Below are work function, density of states near the Fermi level and surface energy for 6 films that contain vanadium. All numbers come from our own PBE calculations in VASP 6.6.1.

```
crystal          crystal structure    film  work function (eV)  DOS within 0.2 eV of the Fermi level (states/eV per atom)  surface energy (J/m²)
TiV4Si3(101)                I4/mcm  10.6 Å               4.179                                                       0.87                    2.1
TaVN(100)                   P4/nmm   7.7 Å               3.840                                                       0.79                    3.0
ScNb2VB4(010)                 Amm2   8.3 Å               3.780                                                       0.71                    3.1
NbV2Si6(001)                  C222  19.4 Å               4.235                                                       0.61                    2.2
HfNb2VC4(11-20)                R3m   4.7 Å               3.887                                                       0.57                    3.2
VB2(11-20)                  P6/mmm   7.5 Å               5.194                                                       0.35                    3.1
```

For the density of states near the Fermi level, TiV4Si3(101) leads the table with 0.87 states/eV per atom, and VB2(11-20) comes last with 0.35 states/eV per atom. We see a general tendency for a higher surface energy to go with a lower density of states near the Fermi level. Not every pair follows the pattern. For TaVN(100) and NbV2Si6(001), the surface energies are 3.0 J/m² and 2.2 J/m², so TaVN(100) has the higher surface energy, yet the densities of states near the Fermi level are 0.79 states/eV per atom and 0.61 states/eV per atom, and the density of states near the Fermi level of TaVN(100) is the higher one.